Survey of density of states near the Fermi level, work function and mean nearest-neighbour distance across films with (110) faces

This section reports calculated density of states near the Fermi level, work function and mean nearest-neighbour distance for 13 films with (110) faces. All values come from LDA calculations carried out in VASP 6.6.1.

\begin{tabular}{lrrrrr}
\hline
crystal & crystal structure & film & DOS within 0.2 eV of the Fermi level (states/eV per atom) & work function (eV) & mean nearest-neighbour distance (Å) \\
\hline
SmBi(110) & rock salt & 6.7 Å & 6.118 & 3.79 & 3.14 \\
HgPd(110) & P4/mmm & 6.3 Å & 0.262 & 4.85 & 2.76 \\
Nb(110) & bcc & 11.5 Å & 1.327 & 4.79 & 2.75 \\
HfAlAu4(110) & – & 9 Å, Hf at the surface & 0.437 & 4.93 & 2.71 \\
InIrBi(110) & half-Heusler & 4.6 Å & 0.619 & 4.56 & 2.65 \\
WMo4(110) & I4/m & 14.8 Å & 0.758 & 4.15 & 2.64 \\
TaMo4(110) & I4/m & 9.9 Å & 0.673 & 4.19 & 2.60 \\
WSi2(110) & I4/mmm & 6.8 Å & 0.691 & 4.59 & 2.52 \\
MnRh(110) & CsCl type & 4.2 Å & 1.374 & 5.01 & 2.50 \\
Al2CoCu(110) & P4/mmm & 4.0 Å & 0.845 & 4.93 & 2.45 \\
Cu(110) & fcc & 5.0 Å & 0.341 & 4.85 & 2.42 \\
FeCoRuSi(110) & F-43m & 6.0 Å & 1.057 & 5.08 & 2.40 \\
Fe2Co3Pt(110) & – & 12 Å, Pt at the surface & 0.987 & 5.77 & 2.36 \\
\hline
\end{tabular}

The mean nearest-neighbour distance and the density of states near the Fermi level do not appear to be related in any consistent way here. At 6.118 states/eV per atom, the density of states near the Fermi level of SmBi(110) exceeds that of every other entry, and at 0.262 states/eV per atom, the density of states near the Fermi level of HgPd(110) is below all the rest.